Calculated mean nearest-neighbour distance, surface energy and density of states near the Fermi level for films with (001) faces that contain nitrogen

I ran PBE calculations in VASP 6.6.1 for 14 films with (001) faces that contain nitrogen, and the table collects the resulting mean nearest-neighbour distance, surface energy and density of states near the Fermi level.

```
crystal       crystal structure    film  mean nearest-neighbour distance (Å)  surface energy (J/m²)  DOS within 0.2 eV of the Fermi level (states/eV per atom)
ZrN(001)              rock salt   6.9 Å                                2.233                  1.366                                                       0.33
Zr2TiN3(001)             I4/mmm  13.5 Å                                2.176                  1.074                                                       0.38
Ti4NbN5(001)               Immm  15.2 Å                                2.072                  2.519                                                       0.45
GdN(001)              rock salt   5.0 Å                                2.266                  0.797                                                       0.02
Zr2HfN3(001)             I4/mmm  13.7 Å                                2.239                  1.498                                                       0.34
Ti2N(001)                rutile   6.1 Å                                1.982                  2.633                                                       1.07
Hf3CN2(001)              I4/mmm  20.7 Å                                2.251                  1.246                                                       0.23
TiN(001)              rock salt  12.7 Å                                2.077                  1.211                                                       0.37
Fe2N(001)                  Pbcn   9.5 Å                                1.873                  1.579                                                       0.99
SrN2(001)                I4/mmm  12.6 Å                                1.657                  0.523                                                       0.56
Ti2NbN3(001)               Immm  13.7 Å                                2.100                  2.417                                                       0.42
ScN(001)              rock salt  20.3 Å                                2.230                  1.168                                                       0.02
HfN(001)              rock salt  13.6 Å                                2.214                  1.438                                                       0.27
TiNbN2(001)            I4_1/amd   4.3 Å                                2.136                  1.149                                                       0.65
```

The density of states near the Fermi level and the mean nearest-neighbour distance largely move against each other: the higher the one, the smaller the other, as a rule. The tendency does not hold for Zr2HfN3(001) compared with ScN(001). Although the density of states near the Fermi level of Zr2HfN3(001) is higher (0.34 states/eV per atom against 0.02 states/eV per atom), its mean nearest-neighbour distance, 2.239 Å, is larger than the 2.230 Å of ScN(001).